Calculated density of states near the Fermi level and defect formation energy of point defects in crystals that contain molybdenum

Listed are 16 point defects in crystals that contain molybdenum together with their density of states near the Fermi level and defect formation energy. The values were calculated in VASP 6.6.1 with r2SCAN.

```
crystal     crystal structure                                                             defect  DOS within 0.4 eV of the Fermi level (states/eV per atom)  defect formation energy (eV)
TiMoN2               P6_3/mmc                                Ti-on-Mo antisite, cell of 32 atoms                                                      0.426                          −2.6
Mo2AlN               P6_3/mmc                                Al-on-Mo antisite, cell of 32 atoms                                                      0.544                          −0.6
V5Mo                    P-3m1                                 V-on-Mo antisite, cell of 36 atoms                                                      1.396                           0.0
WMo8                   I4/mmm          W-on-Mo antisite (next to 6 Mo and 2 W), cell of 27 atoms                                                      0.574                           0.0
TaNbW5Mo                  R3m                                 W-on-Ta antisite, cell of 32 atoms                                                      0.396                           0.2
HfTiMo2Si4               C2/m                                Mo-on-Ti antisite, cell of 32 atoms                                                      0.380                           1.0
Ta2WMoC4                 Amm2           C vacancy (next to 2 Mo, 3 Ta and 1 W), cell of 23 atoms                                                      0.455                           1.4
TiAl6Mo                  C2/m  Mo-on-Al antisite (next to 8 Al, 2 Mo and 2 Ti), cell of 24 atoms                                                      0.382                           1.5
WMo7N8                   Pmm2                          N vacancy (site 3 of 4), cell of 31 atoms                                                      0.382                           1.6
WMoSi2Ge2                Amm2    Ge vacancy (next to 2 Ge, 2 Mo, 3 Si and 3 W), cell of 35 atoms                                                      0.305                           1.8
BaMoO3       cubic perovskite                                Ba-on-Mo antisite, cell of 35 atoms                                                      0.329                           1.8
TaWMo2Si8                Pmmm  Ta-on-Si antisite (next to 4 Mo, 5 Si and 1 Ta), cell of 24 atoms                                                      0.212                           2.3
W2MoSi6                  Fmmm          Si vacancy (next to 3 Mo, 5 Si and 2 W), cell of 26 atoms                                                      0.332                           2.8
ReMoTe2S2                Imm2                                       Mo vacancy, cell of 23 atoms                                                      0.401                           2.9
MoC                   WC type                                   N interstitial, cell of 37 atoms                                                      0.208                           3.4
TaW2Mo2C5                P3m1                          W vacancy (site 1 of 2), cell of 39 atoms                                                      0.283                           5.9
```

Taken as a whole, the data suggest that a higher defect formation energy is usually accompanied by a lower density of states near the Fermi level. The Mo vacancy in ReMoTe2S2 and the Mo-on-Ti antisite in HfTiMo2Si4 illustrate that the relation is not strict: the Mo vacancy in ReMoTe2S2 has the higher defect formation energy of the two (2.9 eV against 1.0 eV), yet the higher density of states near the Fermi level (0.401 states/eV per atom against 0.380 states/eV per atom).

Another case of this kind concerns the V-on-Mo antisite in V5Mo and the Ti-on-Mo antisite in TiMoN2. The defect formation energy of the V-on-Mo antisite in V5Mo is higher, at 0.0 eV as opposed to −2.6 eV, while its density of states near the Fermi level is higher, with 1.396 states/eV per atom for the V-on-Mo antisite in V5Mo and 0.426 states/eV per atom for the Ti-on-Mo antisite in TiMoN2. The density of states near the Fermi level ranges from 0.208 states/eV per atom for the N interstitial in MoC to 1.396 states/eV per atom for the V-on-Mo antisite in V5Mo.